Distance to the site's neighbours, change in volume per atom and density of states near the Fermi level calculated for point defects in crystals that contain titanium

The 10 point defects in crystals that contain titanium in the table below were treated with PBE in the unnamed code, and their calculated distance to the site's neighbours, change in volume per atom and density of states near the Fermi level are listed.

| crystal | crystal structure | defect | mean distance to neighbours (Å) | change in volume (%) | DOS within 0.4 eV of the Fermi level (states/eV per atom) |
|---|---|---|---|---|---|
| HfTiSi4 | C2/m | 12.5% Al | 2.7070 | 1.05 | 0.257 |
| Hf3TiC2N2 | P4mm | Cl-doped, cell of 32 atoms | 2.5283 | 3.10 | 0.258 |
| Ba2TiRuO6 | P4/mmm | Bi-doped, cell of 40 atoms | 2.2335 | 5.72 | 0.312 |
| Hf2TiNb3N6 | P3m1 | Se-doped, cell of 48 atoms | 2.4444 | 2.98 | 0.339 |
| HfTi5N6 | C2/m | Bi-doped, cell of 36 atoms | 2.3293 | 4.11 | 0.416 |
| TiNb3N4 | Imm2 | 5% C | 2.2117 | 0.30 | 0.420 |
| ZrTi3Si4 | Pm | Ag-doped, cell of 32 atoms | 2.7186 | 1.01 | 0.467 |
| TiAl2 | Cmmm | Mo-doped, cell of 36 atoms | 2.8287 | -0.50 | 0.495 |
| Ti3TaSi3Ge | Pmm2 | V-doped, cell of 32 atoms | 2.7988 | -0.65 | 0.605 |
| Ti5Nb | P6/mmm | Hf-doped, cell of 36 atoms | 3.0371 | 0.92 | 1.324 |

The density of states near the Fermi level broadly decreases as the change in volume per atom increases across the table. Bi-doped HfTi5N6 and HfTiSi4 with 12.5% Al depart from this pattern: with 4.11 % against 1.05 %, Bi-doped HfTi5N6 has the larger change in volume per atom, yet its density of states near the Fermi level of 0.416 states/eV per atom is higher than the 0.257 states/eV per atom found for HfTiSi4 with 12.5% Al. Values of the density of states near the Fermi level range from 0.257 states/eV per atom for HfTiSi4 with 12.5% Al to 1.324 states/eV per atom for Hf-doped Ti5Nb. Crystals that contain niobium, of which there are 3, show a mean density of states near the Fermi level of 0.694 states/eV per atom, against 0.401 states/eV per atom for the rest of the table.